**Density and mean nearest-neighbour distance of crystals that contain selenium**

For 18 crystals that contain selenium, the density and mean nearest-neighbour distance given here were computed at the PET-MAD-S 1.6 level using UPET 0.3.1.

| crystal | structure | density (g/cm³) | mean nearest-neighbour distance (Å) |
|---|---|---|---|
| PbSe | rock salt | 8.03 | 3.0934 |
| Pb5Te2SeS2 | I4mm | 7.61 | 2.9532 |
| Mg2SeS | P-4m2 | 2.71 | 2.4941 |
| LaNbSe4 | I4_1/a | 5.31 | 2.5236 |
| Li3TlTe2Se | P4/mmm | 4.61 | 2.8716 |
| Mg2TeSe | P3m1 | 3.54 | 2.6375 |
| MgZn7Se2S6 | P3m1 | 4.17 | 2.3555 |
| Ag2Se | antifluorite | 7.45 | 2.7740 |
| Zn6Cd2SeS7 | Cm | 4.47 | 2.3674 |
| Mg3ZnSe2S2 | Pm | 3.17 | 2.4228 |
| Cd2SeS | Pmn2_1 | 5.16 | 2.5722 |
| Ga2Ag2Se3S | C2 | 5.43 | 2.4046 |
| InSe | Pnnm | 5.84 | 2.6436 |
| Sn4Pb2Te3Se3 | P2/m | 6.78 | 3.0916 |
| Cd3SeS2 | P2/m | 6.30 | 2.7367 |
| HgPb2Se3 | P-3m1 | 8.56 | 2.9973 |
| Ba2TiSnSe6 | Pmm2 | 5.11 | 2.6530 |
| Ge4Se3S | P4/mmm | 5.32 | 2.7651 |

- The largest mean nearest-neighbour distance in the table belongs to PbSe (3.0934 Å), and the smallest to MgZn7Se2S6 (2.3555 Å).
- A larger mean nearest-neighbour distance usually goes with a higher density in this table.
- Li3TlTe2Se and Ga2Ag2Se3S run counter to this tendency. Li3TlTe2Se has the larger mean nearest-neighbour distance of the two, 2.8716 Å against 2.4046 Å, but a lower density, 4.61 g/cm³ against 5.43 g/cm³.

Calculations of this kind do not show whether all of these crystals can be made, and some of them exist only on paper.